## Mean nearest-neighbour distance, density and formation energy of crystals of space group Cm that contain arsenic

For 14 crystals of space group Cm that contain arsenic I calculated the mean nearest-neighbour distance, density and formation energy with PBEsol, using Quantum ESPRESSO. The results are in the table below. The mean atomic mass needs no calculation and follows directly from each formula.

| crystal | mean atomic mass (u) | mean nearest-neighbour distance (Å) | density (g/cm³) | formation energy (eV/atom) |
|---|---|---|---|---|
| In4As2PN | 81.76 | 2.3813 | 5.7 | -0.0245 |
| Al2GaSb3As4P2 | 70.88 | 2.4837 | 5.0 | -0.1009 |
| Al3Sb3As4P2 | 67.32 | 2.4829 | 4.7 | -0.1247 |
| Ga2In2SbAs3 | 89.45 | 2.5472 | 5.5 | -0.1525 |
| In6SbAs3P2 | 91.45 | 2.5970 | 5.4 | -0.1620 |
| AlGa3As2N2 | 51.75 | 2.0733 | 5.2 | -0.1798 |
| Al3In2Sb2As3 | 77.89 | 2.5400 | 4.7 | -0.2131 |
| Al2GaInSbAsP2 | 62.14 | 2.4600 | 4.3 | -0.2517 |
| AlGaIn2As4 | 78.25 | 2.4985 | 5.1 | -0.2575 |
| Ga6SbAs3P2 | 68.90 | 2.4082 | 5.1 | -0.2843 |
| Al6SbAs3P2 | 47.53 | 2.4219 | 3.4 | -0.4143 |
| Al3InAs3N | 54.32 | 2.1635 | 4.5 | -0.4485 |
| Al5GaAs2P4 | 39.86 | 2.3795 | 3.1 | -0.4949 |
| Nb3AsP2 | 69.26 | 2.5286 | 7.1 | -0.9787 |

Of all entries, Nb3AsP2 has the highest density, at 7.1 g/cm³, and Al5GaAs2P4 has the lowest, at 3.1 g/cm³. Sorting by density puts the crystals roughly, but not exactly, in order of rising mean atomic mass.

One case against the trend: for AlGa3As2N2 the density is 5.2 g/cm³ and the mean atomic mass is 51.75 u, for Al3In2Sb2As3 the density is 4.7 g/cm³ and the mean atomic mass is 77.89 u. The higher density here comes with the lower mean atomic mass. Volume per atom: 27.33 Å³ for Al3In2Sb2As3, 16.57 Å³ for AlGa3As2N2. This is why Al3In2Sb2As3 ends up less dense despite its heavier atoms. Density is mass per atom divided by volume per atom, and the volume ratio wins. I also found Nb3AsP2 and In6SbAs3P2 going against it. With 7.1 g/cm³ against 5.4 g/cm³, Nb3AsP2 has a higher density than In6SbAs3P2, while its mean atomic mass of 69.26 u is lower than that of In6SbAs3P2, which is 91.45 u. I would have expected In6SbAs3P2 to be denser than Nb3AsP2, given its heavier atoms. Its volume per atom is larger, though (28.17 Å³ against 16.09 Å³), and with density equal to mean atomic mass over volume per atom, that explains the result. For AlGa3As2N2 the density is 5.2 g/cm³ and for AlGaIn2As4 it is 5.1 g/cm³, nearly the same, while the mean atomic mass is 51.75 u for AlGa3As2N2 and 78.25 u for AlGaIn2As4. In the series Al6SbAs3P2 3.4 g/cm³, Ga6SbAs3P2 5.1 g/cm³, In6SbAs3P2 5.4 g/cm³, only one element changes, moving down its group, and the density goes up every time.